Computed values of ionisation energy and minimum direct gap for films with (110) faces

Listed below are the calculated ionisation energy and minimum direct gap of 6 films with (110) faces. All values come from PBE+D3(BJ) calculations carried out in VASP. The structures entering these calculations were taken from an earlier relaxation with r2SCAN.

\begin{tabular}{lrrrr}
\hline
crystal & crystal structure & film & ionisation energy (eV) & minimum direct gap (eV) \\
\hline
Sr2SeS(110) & P4/mmm & 9.3 Å & 4.5 & 2.5 \\
NaLiSiH6(110) & F-43m & 7.5 Å & 4.6 & 1.7 \\
CuPN2(110) & I-42d & 9.3 Å & 5.5 & 1.7 \\
H4BrN(110) & P-43m & 11.2 Å & 5.6 & 3.7 \\
AlP(110) & zinc blende & 13.5 Å & 5.7 & 1.4 \\
Li2SiO3(110) & Cmc2\_1 & 13.7 Å & 6.8 & 4.7 \\
\hline
\end{tabular}

Within this table, the minimum direct gap and the ionisation energy appear to be unrelated. The ionisation energy ranges from 4.5 eV for Sr2SeS(110) to 6.8 eV for Li2SiO3(110).